### Results for crystals of space group P-43m: density and bulk modulus

The following table holds 14 crystals of space group P-43m together with their density and bulk modulus, all calculated by me with PET-OMAD-S in UPET.

```
crystal      density (g/cm³)  bulk modulus (GPa)
Zn3BeSe4                5.18               64.90
Hg4TeSe3                8.00               47.33
ZnCu3S4                 4.58               87.64
Ga3InP4                 4.35               74.75
B4SbAs3                 5.53              122.02
Zr3HfNi4Sn4             8.66              126.00
Y3GaN4                  5.05              124.46
Cd3HgS4                 5.56               59.70
CaLi3GaTe4              4.06               33.33
Cd3HgSe4                6.26               51.22
AlB3N4                  3.44              303.56
Al4SbP3                 2.99               72.36
Mg4AgAu3Sb4             7.90               67.82
Cd3HgTe4                6.33               40.20
```

The bulk modulus is highest for AlB3N4, with 303.56 GPa, and lowest for CaLi3GaTe4, with 33.33 GPa. The bulk modulus and the density do not appear to be related in any clear way here. For Zr3HfNi4Sn4 the bulk modulus is 126.00 GPa, for Y3GaN4 it is 124.46 GPa, nearly the same value. The density, in contrast, is 8.66 g/cm³ for Zr3HfNi4Sn4 and 5.05 g/cm³ for Y3GaN4.

A calculation of this type does not tell me whether a crystal can be made, and some of those listed exist only on paper.